**Calculated band gap and effective electron mass for crystals of space group Pm**

Calculated with PBEsol in VASP 6.6.1, the band gap and effective electron mass of 6 crystals of space group Pm are listed here. Before these calculations, all structures had been relaxed with PBE. Mean atomic mass needs no calculation and is derived from the formula.

| crystal | band gap (eV) | mean atomic mass (u) | electron mass (mₑ) |
|---|---|---|---|
| Si13Ge3 | 0.5 | 36.44 | 0.264 |
| Ge3Sn3N8 | 0.5 | 49.01 | 0.135 |
| AlGa4In3P8 | 0.9 | 56.13 | 0.089 |
| Si7SnC8 | 1.4 | 25.71 | 0.349 |
| Ta2NbVO10 | 1.4 | 47.55 | 1.936 |
| Zn5Ge3O8 | 1.5 | 42.05 | 0.601 |

Split by whether they contain germanium, the crystals give mean band gaps of 0.8 eV for the 3 that do and 1.2 eV for the others. As a rule, though not in every case, the crystals with a larger band gap also have a larger effective electron mass. AlGa4In3P8 and Si13Ge3 go against this tendency. The band gap of AlGa4In3P8 is 0.9 eV and that of Si13Ge3 is 0.5 eV, but the effective electron mass of AlGa4In3P8, 0.089 mₑ, is smaller than that of Si13Ge3, 0.264 mₑ.